For 8 crystals of three elements, I calculated the volume per atom, net spin moment per atom and density with PBE in VASP, and the results are in the table below. Only the mean atomic mass is not a result of the calculations, since it follows from the formula.

```json
[
  {"crystal": "PtRuO4 (Cmmm)", "volume per atom (Å³)": 10.973, "net moment per atom (μB)": 0.1, "mean atomic mass (u)": 60, "density (g/cm³)": 9.1},
  {"crystal": "FeCo2Ni (P4/mmm)", "volume per atom (Å³)": 11.082, "net moment per atom (μB)": 1.6, "mean atomic mass (u)": 58, "density (g/cm³)": 8.7},
  {"crystal": "Fe4CoNi2 (R-3m)", "volume per atom (Å³)": 11.533, "net moment per atom (μB)": 2.0, "mean atomic mass (u)": 57, "density (g/cm³)": 8.2},
  {"crystal": "CrFeC2 (P-6m2)", "volume per atom (Å³)": 9.643, "net moment per atom (μB)": 0.5, "mean atomic mass (u)": 33, "density (g/cm³)": 5.7},
  {"crystal": "CrCdTe2 (R3m)", "volume per atom (Å³)": 33.245, "net moment per atom (μB)": 1.0, "mean atomic mass (u)": 105, "density (g/cm³)": 5.2},
  {"crystal": "Mn3CdTe4 (R3m)", "volume per atom (Å³)": 33.307, "net moment per atom (μB)": 1.9, "mean atomic mass (u)": 98, "density (g/cm³)": 4.9},
  {"crystal": "Ta3VS10 (P4mm)", "volume per atom (Å³)": 33.330, "net moment per atom (μB)": 0.1, "mean atomic mass (u)": 65, "density (g/cm³)": 3.3},
  {"crystal": "NaVS2 (P-3m1)", "volume per atom (Å³)": 18.303, "net moment per atom (μB)": 0.5, "mean atomic mass (u)": 35, "density (g/cm³)": 3.1}
]
```

- There is a tendency for a larger volume per atom to come with a lower density.
- FeCo2Ni doesn't follow this. Its volume per atom is larger than that of CrFeC2 (11.082 Å³ against 9.643 Å³), yet its density, 8.7 g/cm³, is higher than the 5.7 g/cm³ of CrFeC2.
- The higher density of FeCo2Ni comes entirely from mass. Its atoms average 58 u, while those of CrFeC2 average 33 u, and this difference outweighs the larger volume per atom of FeCo2Ni.
- Looking at volume per atom, Ta3VS10 comes out highest at 33.330 Å³ and CrFeC2 lowest at 9.643 Å³.
- Taking the 3 crystals that contain iron, the mean volume per atom is 10.753 Å³, against 25.832 Å³ for the rest.